## Band gap and shear modulus for crystals of space group P2/m that contain sulfur: calculated values

Here we have 6 crystals of space group P2/m that contain sulfur. Their band gap and shear modulus were computed with PBE+D3(BJ), using GPAW.

| crystal | band gap (eV) | shear modulus (GPa) |
|---|---|---|
| ZrSeS | 0.17 | 28 |
| HfSeS | 0.39 | 27 |
| ZrPtS4 | 0.57 | 26 |
| HfPtS4 | 0.64 | 25 |
| GeSnSe2S2 | 0.26 | 23 |
| ZrSnS4 | 0.00 | 22 |

At one end of the band gap range we find HfPtS4 with 0.64 eV, and at the other end ZrSnS4 with 0.00 eV. There is no obvious pattern linking the band gap to the shear modulus in these results.